We report the minimum optical phonon frequency and lattice parameter a of 6 crystals of space group I-4m2 that contain arsenic. Each value was calculated with PBEsol+D3, as implemented in SIESTA.

| crystal | min. optical phonon at Γ (cm⁻¹) | a (Å) |
|---|---|---|
| Al2GaAs3 | 76.89 | 4.0176 |
| Ga3As2P | 69.61 | 3.9586 |
| Ga3As2N | 59.49 | 3.7525 |
| Ga3SbAs2 | 55.37 | 4.1235 |
| GaIn2As3 | 45.72 | 4.2065 |
| RbMg2AsSe | 43.23 | 4.6495 |

The lattice parameter a spans from 3.7525 Å for Ga3As2N to 4.6495 Å for RbMg2AsSe. Crystals with a higher minimum optical phonon frequency tend to have a smaller lattice parameter a. Compared with Ga3As2N, Al2GaAs3 has a higher minimum optical phonon frequency (76.89 cm⁻¹ against 59.49 cm⁻¹) but a larger lattice parameter a (4.0176 Å against 3.7525 Å), contrary to the trend.